For 15 films that contain oxygen, we calculated the minimum direct gap and electron affinity with PBE in VASP, and the results are gathered in the table below. All structures had first been relaxed with PBEsol, and the calculations were then done on those structures.

| crystal | crystal structure | film | minimum direct gap (eV) | electron affinity (eV) |
|---|---|---|---|---|
| LaOF(11-20) | R-3m | 8.0 Å | 3.67 | 1.12 |
| LiNbO3(11-20) | R3c | 10.3 Å | 3.10 | 3.82 |
| ZrHfO4(010) | P2_1/m | 5.4 Å | 3.10 | 2.69 |
| ScInO3(11-20) | R3c | 10.8 Å | 2.17 | 4.40 |
| HfSiO4(110) | F-43m | 8.7 Å | 0.77 | 5.14 |
| Al2GaInO6(10-10) | P-3m1 | 11.0 Å | 1.72 | 4.20 |
| TaNbO5(010) | Cm | 5.8 Å | 2.53 | 3.73 |
| V2O5(010) | Pmmn | 11.5 Å | 1.64 | 5.40 |
| Mg2As2O7(110) | C2/m | 10.2 Å | 3.52 | 4.16 |
| ZrO2(110) | I4_1/amd | 8.5 Å | 3.64 | 2.68 |
| AlHO2(010) | Pnma | 4.3 Å | 3.93 | 4.58 |
| HfGeO4(100) | Cmmm | 13.0 Å | 1.19 | 6.71 |
| Cd2SnO4(010) | Pbam | 14.9 Å | 0.59 | 5.25 |
| SnSO(001) | P2_13 | 5.7 Å | 0.58 | 5.41 |
| MgO2(11-20) | R-3m | 4.8 Å | 2.06 | 2.20 |

There is a general tendency for the minimum direct gap to be smaller in crystals whose electron affinity is larger. An exception appears with AlHO2(010) and MgO2(11-20). The minimum direct gap of AlHO2(010) is larger (3.93 eV, against 2.06 eV for MgO2(11-20)), even though AlHO2(010) has the larger electron affinity (4.58 eV, against 2.20 eV).